# Crystals of space group Pm, calculated minimum direct gap and effective electron mass

For 19 crystals of space group Pm, minimum direct gap and effective electron mass were calculated with PBEsol using GPAW. The results are tabulated below.

| crystal | minimum direct gap (eV) | electron mass (mₑ) |
|---|---|---|
| MgZnSn2O6 | 0.38 | 0.150 |
| Al4Ga4SbAs7 | 0.40 | 0.058 |
| SiGePbN4 | 0.50 | 0.217 |
| Mg2Zn2Te3S | 0.53 | 0.124 |
| Cd2SeS | 0.66 | 0.081 |
| Zn3In2Si3N8 | 0.67 | 0.224 |
| Zn2Cd2TeSe3 | 0.68 | 0.072 |
| Al2GaInSe6 | 0.76 | 0.195 |
| Sc3BN4 | 0.92 | 0.875 |
| Al3InAs3P | 1.19 | 0.280 |
| Mg3CdO4 | 1.71 | 0.292 |
| Al3In2B3N8 | 1.89 | 0.323 |
| TiSn2Pb3O9 | 1.99 | 0.445 |
| ZrSiGeN4 | 2.07 | 0.653 |
| TiSiGeN4 | 2.34 | 1.340 |
| BaSnC2S2N2Cl2 | 2.71 | 0.863 |
| Cs2GeSnCl6 | 3.31 | 1.543 |
| Ca2Br3Cl | 4.48 | 0.720 |
| Ba3CdF8 | 4.77 | 0.649 |

The largest minimum direct gap is found for Ba3CdF8 and the smallest minimum direct gap for MgZnSn2O6, at 4.77 eV and 0.38 eV. Crystals with a larger effective electron mass mostly have a larger minimum direct gap. One exception is SiGePbN4 compared with Zn2Cd2TeSe3: its effective electron mass is larger (0.217 mₑ against 0.072 mₑ), but its minimum direct gap is smaller (0.50 eV against 0.68 eV). A further deviation concerns Sc3BN4 and TiSn2Pb3O9. Although Sc3BN4 has the larger effective electron mass (0.875 mₑ, compared with 0.445 mₑ for TiSn2Pb3O9), its minimum direct gap is smaller, at 0.92 eV compared with 1.99 eV for TiSn2Pb3O9. Of the crystals listed, 3 contain chlorine. Their mean minimum direct gap is 3.50 eV, compared with 1.34 eV for the others.